**Data for crystals of two elements: effective electron mass, effective hole mass, minimum direct gap and mean nearest-neighbour distance**

The 6 crystals of two elements below are listed with their effective electron mass, effective hole mass, minimum direct gap and mean nearest-neighbour distance, computed by vdW-DF-C09 in SIESTA.

\begin{tabular}{lrrrr}
\hline
crystal & electron mass (mₑ) & hole mass (mₑ) & minimum direct gap (eV) & mean nearest-neighbour distance (Å) \\
\hline
SnBr2 (Pnma) & 0.980 & 0.6 & 2.3 & 2.9392 \\
AuBr (P4\_2/ncm) & 0.585 & 0.7 & 1.4 & 2.5170 \\
Rb2Se3 (Cmc2\_1) & 0.529 & 1.3 & 0.7 & 2.8522 \\
MgF2 (rutile) & 0.522 & 3.0 & 6.8 & 1.9882 \\
WSe2 (P6\_3/mmc) & 0.479 & 0.8 & 1.6 & 2.5560 \\
BaSe (rock salt) & 0.358 & 0.4 & 2.4 & 3.2832 \\
\hline
\end{tabular}

BaSe has the largest mean nearest-neighbour distance in the table, 3.2832 Å. The smallest is that of MgF2, 1.9882 Å. Crystals with a larger mean nearest-neighbour distance tend to have a smaller effective hole mass. The trend does not hold for Rb2Se3 relative to AuBr: mean nearest-neighbour distance 2.8522 Å against 2.5170 Å, effective hole mass 1.3 mₑ against 0.7 mₑ. The crystal with the larger mean nearest-neighbour distance thus has the larger effective hole mass.